For 11 crystals that contain barium, the minimum direct gap, mean nearest-neighbour distance and minimum optical phonon frequency given here were computed at the AM05 level using SIESTA.

| crystal | structure | minimum direct gap (eV) | mean nearest-neighbour distance (Å) | min. optical phonon at Γ (cm⁻¹) |
|---|---|---|---|---|
| KBaI2Br | P4/mmm | 3.77 | 3.48 | -52.2 |
| BaClF | P4/nmm | 5.81 | 2.84 | 81.5 |
| BaSrH4 | P4/mmm | 1.00 | 2.60 | 92.4 |
| Ba2CuClO2 | R-3m | 2.49 | 2.31 | 44.7 |
| BaZrO3 | cubic perovskite | 3.30 | 2.27 | 99.8 |
| BaSr2Zr3O9 | P-3m1 | 3.38 | 2.24 | -131.0 |
| Ba2YNbO6 | Fm-3m | 2.91 | 2.22 | -74.0 |
| Ba2LaNbO6 | C2/m | 3.19 | 2.18 | 62.5 |
| BaTiO3 | cubic perovskite | 1.88 | 2.15 | -199.8 |
| Ba2TaAlO6 | Fm-3m | 3.56 | 2.15 | 138.7 |
| Ba2NbAlO6 | Fm-3m | 2.97 | 2.14 | 139.8 |

Of all entries, Ba2NbAlO6 shows the highest minimum optical phonon frequency (139.8 cm⁻¹). At the other end stands BaTiO3, with -199.8 cm⁻¹. The minimum direct gap and the minimum optical phonon frequency appear to be unrelated for the crystals considered here.

Any negative frequency listed in the table above represents an imaginary mode. Its presence means that the structure, as given, is not stable.